# Calculated band gaps on the k-point mesh of crystals of space group P-4m2 that contain fluorine

Calculations with r2SCAN in VASP provide the band gaps on the k-point mesh of the 9 crystals of space group P-4m2 that contain fluorine gathered in the table below. The crystal structures used here had been relaxed beforehand with PBE+U. A gap below 0.1 eV counts as zero. The mean atomic mass in the table is not a result of the calculations but follows directly from the chemical formula. These results do not establish that each crystal can be made, since calculations of this kind cannot show that. Some of the crystals exist only on paper.

| crystal | gap on the k-point mesh (eV) | mean atomic mass (u) |
|---|---|---|
| KNa3Cr2F12 | 0.5 | 24.4 |
| K3NaCr2F12 | 0.6 | 26.2 |
| RbK3Cr2F12 | 0.6 | 29.7 |
| CsNa3Mn2F12 | 3.2 | 30.0 |
| MnNiF4 | 0.0 | 31.6 |
| CsK3Cr2F12 | 0.6 | 32.3 |
| CsK3Mn2F12 | 3.4 | 32.7 |
| CsRb3V2F12 | 0.8 | 40.0 |
| CsMn4O5F | 0.0 | 41.1 |

CsK3Cr2F12, with a mean atomic mass of 32.3 u, and CsK3Mn2F12, with 32.7 u, are hardly to be told apart by this measure, but their band gaps on the k-point mesh, 0.6 eV and 3.4 eV, are clearly different. No clear connection between the mean atomic mass and the band gap on the k-point mesh can be made out in this table. A mean band gap on the k-point mesh of 1.6 eV is found for the 5 crystals that contain caesium, and of 0.4 eV for the rest.